### Calculated maximum shift of a host atom and defect formation energy for point defects in crystals that contain yttrium

This table gives 13 point defects in crystals that contain yttrium with their maximum shift of a host atom and defect formation energy, calculated in UPET 0.3.1 with PET-OMat-S.

| crystal | crystal structure | defect | max. shift of a host atom (Å) | defect formation energy (eV) |
|---|---|---|---|---|
| YSc3In2N6 | Pmm2 | N interstitial, cell of 25 atoms | 0.48 | 2.369 |
| YB4 | P4/mbm | B vacancy (site 1 of 3), cell of 39 atoms | 0.23 | 1.707 |
| YRh2 | cubic Laves | B interstitial, cell of 25 atoms | 0.64 | 1.169 |
| Y3C2I | P-3m1 | Y vacancy (6-fold site), cell of 23 atoms | 0.13 | 6.922 |
| YMg2 | P6_3/mmc | Y-on-Mg antisite (site 2 of 2), cell of 36 atoms | 0.09 | 0.331 |
| YNiBi | half-Heusler | Bi-on-Y antisite, cell of 24 atoms | 0.05 | 2.870 |
| Y | hcp | C interstitial, cell of 37 atoms | 0.09 | -0.625 |
| YAlO3 | R32 | Al vacancy, cell of 39 atoms | 1.21 | 8.600 |
| CeY2H9 | P-3m1 | H vacancy (next to 1 Ce, 10 H and 3 Y), cell of 35 atoms | 0.85 | -0.008 |
| YNiSb | half-Heusler | Ne interstitial, cell of 25 atoms | 0.06 | 1.489 |
| Y3Si2I | P-3m1 | Si interstitial, cell of 25 atoms | 2.34 | 0.289 |
| EuY2Se4 | I-42d | Eu vacancy, cell of 27 atoms | 0.13 | 3.631 |
| Y3Hf3CoHg2 | Amm2 | Y-on-Hg antisite, cell of 27 atoms | 0.17 | 1.295 |

The Al vacancy in YAlO3 has the highest defect formation energy at 8.600 eV. The C interstitial in Y has the lowest defect formation energy at -0.625 eV. In this set, defect formation energy does not follow maximum shift of a host atom in any clear way.